Calculations with r2SCAN in GPAW 26.7.0 gave the effective electron mass and band gap of the 18 crystals that contain oxygen listed here. Structural relaxation had been carried out earlier with a different method, PBEsol. These calculations gave no evidence on whether all the crystals can be made, and some are known only on paper.

| crystal | structure | electron mass (mₑ) | band gap (eV) |
|---|---|---|---|
| SrTiO3 | cubic perovskite | 0.595 | 2.309 |
| TiO2 | I4_1/amd | 0.623 | 2.566 |
| ScGa2InO6 | R3 | 0.309 | 3.511 |
| ScTaO4 | P2_1 | 2.137 | 3.630 |
| ScGaCu2O4 | P-3m1 | 0.488 | 1.342 |
| ScInCu2O4 | C2/m | 0.532 | 1.484 |
| BaTi2SnO6 | Imm2 | 0.939 | 1.669 |
| SrZrO3 | cubic perovskite | 0.509 | 3.939 |
| BaZrO3 | cubic perovskite | 0.501 | 3.736 |
| NaTi2BiO6 | P4/mmm | 0.734 | 2.435 |
| LaGaO3 | cubic perovskite | 0.582 | 3.906 |
| Sr2ZrHfO6 | P4/m | 0.531 | 4.061 |
| Ba2CaWO6 | I4/m | 0.895 | 3.377 |
| SiO2 | P3_121 | 0.497 | 6.547 |
| Al2O3 | R-3c | 0.392 | 7.019 |
| Bi2SeO2 | I4/mmm | 0.188 | 0.913 |
| RbKO | P4/nmm | 0.445 | 2.065 |
| Ga2O3 | R-3c | 0.243 | 3.471 |

No crystal in the table exceeded ScTaO4 in effective electron mass, which came to 2.137 mₑ, and none fell below Bi2SeO2, at 0.188 mₑ. Sorting the crystals by effective electron mass left their values of band gap without any clear pattern. The effective electron mass was almost equal for ScInCu2O4 (0.532 mₑ) and Sr2ZrHfO6 (0.531 mₑ), whereas the band gap was distinctly different (1.484 eV and 4.061 eV).